# Mean nearest-neighbour distance and density across crystals of two elements

In this section we look at 9 crystals of two elements, whose mean nearest-neighbour distance and density were calculated with HSE06 in the unnamed code and are given in the table below. The column for the mean atomic mass requires no calculation, as it is given by the formula of each crystal.

```
crystal	mean nearest-neighbour distance (Å)	mean atomic mass (u)	density (g/cm³)
SiO2 (P4_12_12)	1.61	20.0	2.2
Li3N (ReO3 type)	1.92	8.7	1.0
HfO2 (Pca2_1)	2.06	70.2	10.5
Ti2N (CdI2 type)	2.08	36.6	5.0
Co3Si (P6_3/mmc)	2.40	51.2	8.5
GaCo (CsCl type)	2.46	64.3	9.3
Cu3Ir (P6_3/mmc)	2.60	95.7	12.7
PdSn (NiAs type)	2.72	112.6	9.3
AlAg (CsCl type)	2.79	67.4	6.7
```

The mean nearest-neighbour distance is largest for AlAg, where it reaches 2.79 Å, and smallest for SiO2, where it comes to 1.61 Å. In most cases, a crystal with a higher mean atomic mass also has a larger mean nearest-neighbour distance, though this should be read as a tendency rather than a strict rule. HfO2 is one case that doesn't fit. Its mean atomic mass of 70.2 u is higher than the 51.2 u of Co3Si. Its mean nearest-neighbour distance of 2.06 Å is smaller than the 2.40 Å of Co3Si.